**Band gaps across a set of crystals that contain tin**

We have now calculated the band gaps for 11 crystals that contain tin, using PBE in CP2K 2026.2, and the results are collected in the table. For the geometry, we relied on structures relaxed earlier with PBEsol. The mean atomic mass is given by the formula of each crystal and is not an output of the calculations.

| crystal | mean atomic mass (u) | band gap (eV) |
|---|---|---|
| SiGe2SnO8 (Pm) | 35.00 | 1.725 |
| CuAgSn8 (C222) | 112.11 | 0.000 |
| PdPtSnSb (P3m1) | 135.49 | 0.000 |
| Mg2SnS3 (Immm) | 43.92 | 0.825 |
| SnS2 (Fd-3m) | 60.94 | 1.130 |
| Sr2VSnS6 (P-3m1) | 53.73 | 0.000 |
| HfSiSn2O8 (Pm) | 47.67 | 1.982 |
| ZrSn3Se8 (R-3m) | 89.93 | 0.000 |
| MgZnAgSn (F-43m) | 79.07 | 0.000 |
| HfSn3O8 (P-4m2) | 55.22 | 1.392 |
| Si2Ge3Sn (Cm) | 65.46 | 0.189 |

If we take only the 3 crystals that contain oxygen, their mean band gap is 1.700 eV, while the rest of the table averages 0.268 eV. As a rough rule here, the higher the mean atomic mass, the smaller the band gap. Compare Si2Ge3Sn with Sr2VSnS6. The mean atomic mass is higher for Si2Ge3Sn (65.46 u against 53.73 u), but the band gap of Si2Ge3Sn is larger (0.189 eV against 0.000 eV). A further exception is HfSn3O8 compared with Mg2SnS3. Although the mean atomic mass of HfSn3O8 is higher (55.22 u versus 43.92 u), its band gap is larger (1.392 eV versus 0.825 eV).

Not every crystal in this list is known to be makeable, and calculations like these cannot tell us. Some exist only on paper.